Table of band gaps, crystals that contain arsenic

Calculated band gaps for 13 crystals that contain arsenic follow. Method: PBE0, program: VASP 6.6.1. Before this step, each structure was relaxed with PBE. Mean atomic mass is not a calculated result. It follows from the formula.

\begin{tabular}{lrr}
\hline
crystal & band gap (eV) & mean atomic mass (u) \\
\hline
Al5GaAs2P4 (Pm) & 2.89 & 39.9 \\
Al3As2P (I-4m2) & 2.83 & 43.6 \\
Al6SbAs2P3 (P3m1) & 1.77 & 43.9 \\
Al2Ga2AsP3 (Cm) & 2.81 & 45.2 \\
Al4SbAsP2 (Pmm2) & 1.89 & 45.8 \\
Ta2NbAsO10 (Amm2) & 5.41 & 49.3 \\
Al6Sb2As3P (Cm) & 2.48 & 55.1 \\
AlBSbAs (P3m1) & 1.86 & 58.6 \\
In4AsP3 (Pm) & 1.65 & 78.4 \\
Ga3SbAs2 (P3m1) & 0.49 & 80.1 \\
Ga5Sb2As3 (Imm2) & 1.01 & 81.7 \\
ZnSnAs2 (P3m1) & 0.52 & 83.5 \\
ZnSnAs2 (P-4m2) & 0.97 & 83.5 \\
\hline
\end{tabular}

As a rule, the band gap is smaller in crystals whose mean atomic mass is higher. Compare Ta2NbAsO10 and Al6SbAs2P3: mean atomic mass is 49.3 u and 43.9 u, band gap is 5.41 eV and 1.77 eV. So Ta2NbAsO10 has the higher mean atomic mass but the larger band gap. A further case runs against the trend. Ga3SbAs2 has a mean atomic mass of 80.1 u and a band gap of 0.49 eV, while ZnSnAs2 (P-4m2) has 83.5 u and 0.97 eV, so ZnSnAs2 (P-4m2) has the higher mean atomic mass of the two, yet its band gap is larger. These calculations do not show whether every one of these crystals can be made. Some exist only on paper.